## Lattice parameter a and lattice parameter b of crystals of space group P2_1/m that contain silicon

Below are lattice parameter a and lattice parameter b of 9 crystals of space group P2_1/m that contain silicon, calculated with CHGNet 0.3.0 using the chgnet package.

| crystal | a (Å) | b (Å) |
|---|---|---|
| Si3Ge | 6.4626 | 3.88 |
| SiGe3 | 6.6441 | 3.93 |
| Ni2SiGe | 5.1524 | 3.54 |
| ZrHfSi2 | 5.3510 | 3.76 |
| HfTiSi2 | 5.1880 | 3.66 |
| PdPtSiGe | 5.6346 | 3.72 |
| Si3Sn | 6.7686 | 3.92 |
| Pd4SiGe3 | 5.7385 | 3.51 |
| HfTiSiGe | 5.2257 | 3.75 |

Crystals with a larger lattice parameter a mostly have a larger lattice parameter b as well. Compare Pd4SiGe3 with HfTiSiGe. Pd4SiGe3 has the larger lattice parameter a, 5.7385 Å against 5.2257 Å, and still its lattice parameter b of 3.51 Å is smaller than the 3.75 Å of HfTiSiGe. At the top of the range in lattice parameter a stands Si3Sn with 6.7686 Å. At the bottom stands Ni2SiGe with 5.1524 Å.